### Computed minimum direct gap and ionisation energy for a set of single layers

For 9 single layers I computed the minimum direct gap and ionisation energy with PBE in GPAW. The table gives the results. I used structures that had been relaxed beforehand with rev-vdW-DF2.

| crystal | minimum direct gap (eV) | ionisation energy (eV) |
|---|---|---|
| WS2 | 1.94 | 5.69 |
| BN | 4.59 | 5.75 |
| CdPTe3 | 0.73 | 4.96 |
| PbIF | 2.78 | 6.40 |
| MoO3 | 2.50 | 8.45 |
| WSe2 | 1.64 | 4.98 |
| MoS2 | 1.73 | 5.94 |
| SnSb2Te4 | 0.76 | 4.90 |
| GeS | 1.78 | 4.94 |

The minimum direct gap and the ionisation energy tend to go together: a larger minimum direct gap mostly comes with a higher ionisation energy. WS2 and MoS2 go against this. WS2 has the larger minimum direct gap of the two (1.94 eV against 1.73 eV), but its ionisation energy of 5.69 eV is lower than the 5.94 eV of MoS2. Of all entries, BN shows the largest minimum direct gap, at 4.59 eV, while the smallest minimum direct gap belongs to CdPTe3, at 0.73 eV.